Calculated band gap on the k-point mesh and maximum atomic spin moment of crystals that contain germanium

Below are 11 crystals that contain germanium. Their band gap on the k-point mesh and maximum atomic spin moment come from r2SCAN calculations run in VASP. The crystal structures were relaxed beforehand with PBE+U, a different method from the one used for these values. Zero stands for any gap under 0.1 eV. The column for mean atomic mass is taken from the formula alone.

\begin{tabular}{lrrrr}
\hline
crystal & structure & gap on the k-point mesh (eV) & mean atomic mass (u) & max. spin moment of an atom (μB) \\
\hline
V3GeO8 & C2 & 0.00 & 29.45 & 1.28 \\
FeAgGe2O6 & C222 & 1.95 & 40.50 & 4.04 \\
Li2CrGeO5 & Pmn2\_1 & 0.46 & 24.28 & 2.00 \\
BaCoGe2O6 & C2/c & 1.76 & 43.75 & 2.70 \\
Rb2CoGe2O6 & C222\_1 & 1.46 & 42.83 & 2.64 \\
Ba3Fe2Ge4O14 & C2 & 1.40 & 45.14 & 4.08 \\
CoNi3Ge2O8 & Pmc2\_1 & 1.49 & 36.30 & 2.68 \\
Ni3GeO5 & P4/nmm & 1.67 & 36.52 & 1.68 \\
CaCr2Ge2O8 & P-3c1 & 1.49 & 32.10 & 2.78 \\
Cd3FeGe2O8 & Pmc2\_1 & 0.00 & 47.59 & 3.73 \\
Zn7FeGe4O16 & P-1 & 0.00 & 37.86 & 3.69 \\
\hline
\end{tabular}

The maximum atomic spin moment and the mean atomic mass tend to go together. A larger maximum atomic spin moment usually comes with a higher mean atomic mass. CaCr2Ge2O8 and Rb2CoGe2O6 go the other way. Although the maximum atomic spin moment of CaCr2Ge2O8 is larger (2.78 μB versus 2.64 μB), its mean atomic mass of 32.10 u is lower than the 42.83 u found for Rb2CoGe2O6. The maximum atomic spin moment is almost equal for Cd3FeGe2O8 (3.73 μB) and Zn7FeGe4O16 (3.69 μB), but the mean atomic mass is 47.59 u for the first and 37.86 u for the second.